Table of mean nearest-neighbour distance and density for crystals of space group Cmcm

Here are 12 crystals of space group Cmcm with their mean nearest-neighbour distance and density. The values come from PBEsol calculations run in VASP 6.6.1. Mean atomic mass comes from the formula alone, not from the calculations.

```
crystal    mean nearest-neighbour distance (Å)  mean atomic mass (u)  density (g/cm³)
SiH4                                    1.0574                  6.42             1.57
NaLiCrO4                                1.7955                 20.85             2.78
Al2SiO5                                 1.7827                 20.26             3.62
K2NiAs2                                 2.7098                 57.35             3.70
Zr3N2O3                                 2.0985                 43.71             5.13
CsYCdSe3                                2.8158                 95.19             5.16
Sb2O5                                   1.9834                 46.22             5.52
Y3TaO7                                  2.0860                 50.88             6.51
LaNi                                    2.8005                 98.80             7.57
Fe2CoNi                                 2.3879                 57.33             8.71
Fe2CoCu                                 2.4474                 58.54             8.80
Hf3Ni2Si3                               2.4329                 92.14            10.30
```

CsYCdSe3 has the largest mean nearest-neighbour distance in the table at 2.8158 Å, and SiH4 the smallest at 1.0574 Å. Crystals with a larger mean nearest-neighbour distance mostly have a higher mean atomic mass as well, though not in every case. K2NiAs2 and Hf3Ni2Si3 go against this. K2NiAs2 has the larger mean nearest-neighbour distance of the two (2.7098 Å against 2.4329 Å), yet its mean atomic mass is lower: 57.35 u against 92.14 u.